## Lattice parameter a and Poisson's ratio across a set of crystals of the Cu3Au type that contain platinum

GPAW 26.7.0 was used with PBEsol to calculate lattice parameter a and Poisson's ratio. The calculations cover 11 crystals of the Cu3Au type that contain platinum. The table below gives the results.

| crystal | a (Å) | Poisson's ratio |
|---|---|---|
| ZnPt3 | 3.8746 | 0.3525 |
| CdPt3 | 3.9775 | 0.3733 |
| YPt3 | 4.0618 | 0.3103 |
| GaPt3 | 3.8927 | 0.3354 |
| NiPt3 | 3.8269 | 0.3390 |
| PdPt3 | 3.9057 | 0.3802 |
| CuPt3 | 3.8464 | 0.3574 |
| PtRu3 | 3.7990 | 0.2402 |
| PtMo3 | 3.9234 | 0.2988 |
| FePt3 | 3.8624 | 0.3310 |
| ScPt3 | 3.9536 | 0.2952 |

The lattice parameter a does not follow the Poisson's ratio in any clear way here. The highest Poisson's ratio in the table is that of PdPt3, 0.3802. The lowest is that of PtRu3, 0.2402.